# Computed lattice parameter a and lattice parameter b of crystals of space group Immm that contain nitrogen

The table lists the lattice parameter a and lattice parameter b of 10 crystals of space group Immm that contain nitrogen, calculated with optB88-vdW in CP2K 2026.2.

\begin{tabular}{lrr}
\hline
crystal & a (Å) & b (Å) \\
\hline
Y2AlN3 & 3.2666 & 4.85 \\
Lu2YN3 & 3.3916 & 4.80 \\
YGa2N3 & 3.1651 & 4.72 \\
YSc2N3 & 3.2767 & 4.67 \\
YAl2N3 & 3.0415 & 4.62 \\
AlIn2N3 & 3.1718 & 4.60 \\
Sc2AlN3 & 3.0760 & 4.45 \\
TaNb2N3 & 3.1156 & 4.41 \\
HfTi4N5 & 3.0559 & 4.32 \\
AlGa2N3 & 2.9834 & 4.22 \\
\hline
\end{tabular}

The largest lattice parameter a belongs to Lu2YN3, at 3.3916 Å. The smallest belongs to AlGa2N3, at 2.9834 Å. Crystals with a larger lattice parameter a mostly have a larger lattice parameter b as well. An exception: the lattice parameter a of TaNb2N3 is larger than that of YAl2N3 (3.1156 Å against 3.0415 Å), but its lattice parameter b is smaller (4.41 Å against 4.62 Å). Mean lattice parameter a: 3.2283 Å for the 5 crystals that contain yttrium, 3.0805 Å for the rest.